The lattice parameter a and band gap of 14 crystals of space group P-43m that contain platinum were calculated with PBEsol in the unnamed code and are listed below. The mean atomic mass is not a calculated result. It follows from the formula.

| crystal | mean atomic mass (u) | a (Å) | band gap (eV) |
|---|---|---|---|
| Ga3In5Pt4 | 130.30 | 6.22 | 0.00 |
| YSc3Pt4Bi4 | 153.33 | 6.50 | 0.00 |
| Y3ScPt4Bi4 | 160.66 | 6.60 | 0.00 |
| Pt4Si5Ge3 | 94.89 | 5.85 | 0.00 |
| AlGa7Pt4 | 107.95 | 5.91 | 0.00 |
| Mg3Pt3As4 | 95.78 | 5.93 | 0.00 |
| Y4Pt4Ge3Sn | 122.71 | 6.42 | 0.00 |
| Y4Pt4GeSn3 | 130.39 | 6.52 | 0.00 |
| Ti4NiPt3Ge4 | 93.83 | 5.84 | 0.73 |
| Ti4Pt4Si3Ge | 94.06 | 5.86 | 0.87 |
| Ti4PdPt3Ge4 | 97.80 | 5.91 | 0.87 |
| Ti4Pt4SiGe3 | 101.48 | 5.90 | 0.89 |
| Hf4PdPt3Ge4 | 141.34 | 6.10 | 0.90 |
| Zr4PdPt3Ge4 | 112.26 | 6.12 | 0.99 |

Crystals with a higher mean atomic mass mostly have a larger lattice parameter a as well. This does not hold for Hf4PdPt3Ge4 and Y4Pt4Ge3Sn. The mean atomic mass of Hf4PdPt3Ge4, 141.34 u, exceeds the 122.71 u of Y4Pt4Ge3Sn, but the lattice parameter a of Hf4PdPt3Ge4 is smaller: 6.10 Å against 6.42 Å. For the 4 crystals that contain yttrium, the lattice parameter a averages 6.51 Å. For the remaining crystals it averages 5.96 Å.